This section reports the lattice parameter b, lattice parameter c and volume per atom of 6 crystals of space group Cmmm. The values were calculated with VASP, using optPBE-vdW.

```
crystal	b (Å)	c (Å)	volume per atom (Å³)
Ti4C3O	8.6648	3.056	10.19
Hf4C3O	9.2615	3.276	12.49
ScAlN2	8.2334	3.305	13.12
AlWS4	8.4848	3.458	19.48
VMoGe4	8.3127	4.706	15.35
TiAuPd	8.6137	4.791	16.49
```

Of the crystals listed, AlWS4 has the largest volume per atom, 19.48 Å³, and Ti4C3O has the smallest volume per atom, 10.19 Å³. A broad positive relation between volume per atom and lattice parameter c is observed: a larger volume per atom mostly goes with a larger lattice parameter c. This does not hold for AlWS4 compared with VMoGe4. With a larger volume per atom, 19.48 Å³ versus 15.35 Å³, AlWS4 nonetheless has a smaller lattice parameter c, 3.458 Å versus 4.706 Å.